## Calculated density and volume per atom of crystals of space group P6/mmm

This table collects 10 crystals of space group P6/mmm together with their density and volume per atom. The values come from calculations with PBE, run in the unnamed code. The mean atomic mass only depends on which atoms are in the formula, so it is not part of the calculated results.

\begin{tabular}{lrrr}
\hline
crystal & density (g/cm³) & mean atomic mass (u) & volume per atom (Å³) \\
\hline
Be2Cd & 5.47 & 43.48 & 13.2 \\
CrCd2 & 7.68 & 92.27 & 19.9 \\
Nb2Te & 8.03 & 104.47 & 21.6 \\
Li2Hf2O & 5.80 & 77.37 & 22.1 \\
Ca2Pd & 4.16 & 62.19 & 24.8 \\
K2Ge & 2.48 & 50.28 & 33.7 \\
In3SbTe2 & 5.92 & 120.24 & 33.8 \\
Lu3Sc2O & 4.91 & 105.14 & 35.5 \\
Y3Mg2I2 & 3.45 & 81.30 & 39.2 \\
K3Zn2 & 1.67 & 49.61 & 49.3 \\
\hline
\end{tabular}

Crystals with a higher density mostly have a smaller volume per atom. Here is one case that does not fit: the density is 8.03 g/cm³ for Nb2Te and 5.47 g/cm³ for Be2Cd, while the volume per atom is 21.6 Å³ for Nb2Te and 13.2 Å³ for Be2Cd, so Nb2Te has the larger volume per atom of the two. Why is Nb2Te the denser of the two, even though it has the larger volume per atom? Its atoms are heavier on average, 104.47 u against 43.48 u for Be2Cd. Density is the mean atomic mass divided by the volume per atom, so the heavier atoms more than make up for the extra room. The highest density belongs to Nb2Te (8.03 g/cm³), and the lowest to K3Zn2 (1.67 g/cm³).